Calculated extinction coefficient at 193 nm and volume per atom of crystals that contain niobium

This table gives calculated values of the extinction coefficient at 193 nm and volume per atom for 6 crystals that contain niobium. The calculations were carried out with HSE06 in VASP 6.6.1. While the other quantities were calculated, the mean atomic mass is obtained simply from the formula.

```
crystal    structure  extinction coefficient at 193 nm  mean atomic mass (u)  volume per atom (Å³)
AgNbO3          P4mm                             1.425                  49.8                 12.48
LiNbO3          P4mm                             0.613                  29.6                 12.45
K2TaNbO6         R3m                             1.221                  44.8                 12.77
Rb2KNb3O9       P3m1                             1.260                  42.2                 13.41
NaNbO3          P4mm                             1.307                  32.8                 12.34
Li3NbO4        I-43m                             0.383                  22.2                  9.21
```

In this set, AgNbO3 stands at the top in extinction coefficient at 193 nm, with 1.425, and Li3NbO4 at the bottom, with 0.383. Crystals with a higher extinction coefficient at 193 nm tend to have a higher mean atomic mass as well, although the relation is not strict. Not every pair follows this rule. With 1.307 against 1.221, NaNbO3 has a higher extinction coefficient at 193 nm than K2TaNbO6, but its mean atomic mass is lower: 32.8 u compared with 44.8 u.